## Selected crystals that contain nickel: calculated mean nearest-neighbour distance and density

The table lists the mean nearest-neighbour distance and density of 17 crystals that contain nickel, calculated with PBEsol in VASP 6.6.1.

```
crystal             mean nearest-neighbour distance (Å)  density (g/cm³)
NiRu5 (P-3m1)                                     2.584             12.1
NiRu2 (I4/mmm)                                    2.590             11.6
AlNi6Au (P4/mmm)                                  2.491             10.4
InNi3CuAg (P-6m2)                                 2.483              9.7
MnFe2Ni7Pd2 (Pmm2)                                2.491              9.5
In2Ni3Pd (I4mm)                                   2.540              9.5
Co6NiCu (Pm)                                      2.427              9.4
Co2Ni3Cu3 (P4mm)                                  2.442              9.4
AlNiAg3 (Cm)                                      2.690              9.0
Ni3B (Pnma)                                       2.006              8.5
Ni8Si3Ge (Imm2)                                   2.312              8.0
MnFe2NiB4 (Pm)                                    1.947              7.1
ZnNi2O4 (I4_1/a)                                  1.930              6.0
Al9Co4Ni2 (R3)                                    2.407              4.9
Mg2Ni3O8 (P6_3mc)                                 1.879              4.6
LaMgNi2S6 (Fm-3m)                                 2.412              4.4
LiNiBC (P4/nmm)                                   1.757              3.4
```

Crystals with a higher density tend to have a larger mean nearest-neighbour distance. Counter to this, InNi3CuAg combines a higher density than AlNiAg3 (9.7 g/cm³ against 9.0 g/cm³) with a smaller mean nearest-neighbour distance (2.483 Å against 2.690 Å). The density is highest for NiRu5 and lowest for LiNiBC, at 12.1 g/cm³ and 3.4 g/cm³ respectively.